**Calculated density and mean nearest-neighbour distance of crystals of space group C222**

For 15 crystals of space group C222, the density and mean nearest-neighbour distance are given in the following table. The values were obtained from calculations with PBE in VASP.

| crystal | density (g/cm³) | mean nearest-neighbour distance (Å) |
|---|---|---|
| Si2GeS6 | 2.12 | 2.164 |
| Zr2HfNbS8 | 4.32 | 2.496 |
| Ti2VMoSi8 | 4.74 | 2.507 |
| In3AsP2 | 4.85 | 2.600 |
| Ge2BiSb3S8 | 4.86 | 2.736 |
| Zn3SeS2 | 4.88 | 2.420 |
| Zr2CrSi6 | 4.90 | 2.554 |
| In3SbP2 | 4.95 | 2.641 |
| AlGa5Sb6 | 5.09 | 2.692 |
| Sc3Ge2SbTe4Se4 | 5.25 | 2.819 |
| HfNb3O8 | 5.97 | 2.042 |
| Al8Cu2PtIr | 6.50 | 2.567 |
| ZrTaW2Si8 | 8.12 | 2.539 |
| Nb2WGe6 | 9.22 | 2.663 |
| TiVW2N2 | 11.73 | 2.078 |

The density ranges from 2.12 g/cm³ for Si2GeS6 to 11.73 g/cm³ for TiVW2N2. The density does not follow the mean nearest-neighbour distance in any clear way for the crystals listed here.

Some of the crystals considered here exist only on paper, and calculations of this kind cannot show whether all of them can be made.